Listed here are 13 crystals that contain magnesium with their band gaps, as calculated with PBE in CP2K 2026.2. The structures used here had been relaxed beforehand with r2SCAN, not with the method of the calculations themselves. I did not calculate the mean atomic mass: it follows from the formula alone.

```
crystal           band gap (eV)  mean atomic mass (u)
KMgBi (P4/nmm)            0.507                    91
MgHg3O4 (Pm)              0.000                    86
Y2Mg3Sb4 (P-43m)          1.044                    82
NaMgAlSe3 (C2/c)          1.244                    52
MgPbF6 (P4/mmm)           0.000                    43
MgZnO2 (P-4m2)            1.879                    30
MgZnO2 (Pmm2)             1.480                    30
MgNi2O4 (I4_1/a)          0.000                    29
NaMgAlS3 (C2/c)           2.167                    28
Mg6TeSeO12 (R-3)          2.769                    27
MgAl2C2 (P-3m1)           1.771                    20
NaMgAlO3 (C2/c)           2.669                    20
MgC2 (I4/mmm)             1.672                    16
```

On the whole, the mean atomic mass is lower where the band gap is larger. The mean atomic mass of NaMgAlSe3 is higher than that of MgNi2O4 (52 u against 29 u), even though NaMgAlSe3 has the larger band gap (1.244 eV against 0.000 eV). NaMgAlS3 and MgC2 depart from the tendency as well. Although NaMgAlS3 has the larger band gap of the two (2.167 eV versus 1.672 eV), its mean atomic mass (28 u) is higher than that of MgC2 (16 u). Averaged over the 4 crystals that contain aluminium, the band gap comes to 1.963 eV, against 1.039 eV for the rest.